Calculated maximum instantaneous d-shell moment, quasiparticle mass enhancement and Sommerfeld coefficient of crystals that contain ruthenium

For 12 crystals that contain ruthenium, the maximum instantaneous d-shell moment, quasiparticle mass enhancement and Sommerfeld coefficient were calculated with PBEsol+DMFT using w2dynamics. The results are given below. Prior to these calculations, the structures were relaxed with r2SCAN. The DMFT results are for the paramagnetic state at 600 K.

| crystal | structure | max. instantaneous moment of a d shell (μB) | mass enhancement | Sommerfeld coefficient γ (mJ/(K²·mol of atoms)) |
|---|---|---|---|---|
| Ru2WMo | P4/mmm | 1.8 | 1.14 | 2.861 |
| IrRu | R-3m | 1.6 | 1.13 | 2.439 |
| TaRu | Cmmm | 1.5 | 1.07 | 2.219 |
| IrRuO4 | P-42_1m | 1.5 | 1.25 | 1.700 |
| Al3RhRu2 | Cmmm | 1.4 | 1.17 | 1.656 |
| Al2CuRu | Cmme | 1.4 | 1.14 | 1.447 |
| Zn3Ru | I4/mmm | 1.3 | 1.25 | 1.253 |
| Al2Ru | antifluorite | 1.3 | 1.09 | 1.093 |
| Zr2RuN3 | P-3m1 | 1.3 | 1.02 | 0.841 |
| Al3Ru2 | I4/mmm | 1.4 | 1.08 | 0.619 |
| NiPd2RuSi4 | Pm | 1.4 | 1.10 | 0.570 |
| Al2PtRu | P4/mmm | 1.4 | 1.06 | 0.384 |

Where the maximum instantaneous d-shell moment is larger, the Sommerfeld coefficient is usually larger as well. The tendency does not hold for NiPd2RuSi4 and Zn3Ru. The maximum instantaneous d-shell moment of NiPd2RuSi4 is larger, 1.4 μB against 1.3 μB, but its Sommerfeld coefficient, 0.570 mJ/(K²·mol of atoms), is smaller than that of Zn3Ru, 1.253 mJ/(K²·mol of atoms).